**Crystals that contain phosphorus: calculated Young's modulus, elastic constant C12, elastic constant C44 and minimum direct gap**

This table covers 6 crystals that contain phosphorus. The columns give Young's modulus, elastic constant C12, elastic constant C44 and minimum direct gap, calculated with GFN1-xTB using tblite 0.8.0.

```
crystal    structure  Young's modulus (GPa)  C12 (GPa)  C44 (GPa)  minimum direct gap (eV)
B6PN5          P-62m                    177      241.8        2.3                    1.109
BP             P-6m2                     96      155.6        1.2                    0.733
BP       zinc blende                    317       92.0      158.4                    3.184
B4SbP3         P-43m                    274       89.8      136.3                    1.570
AlB3P4         P-43m                    191       82.3       88.0                    0.508
GaB3P4         P-43m                    195       80.5       90.1                    0.161
```

Ranking by the Young's modulus reproduces the ranking by the elastic constant C44 exactly. Of all entries, BP (zinc blende) has the highest Young's modulus (317 GPa). BP (P-6m2) has the lowest (96 GPa).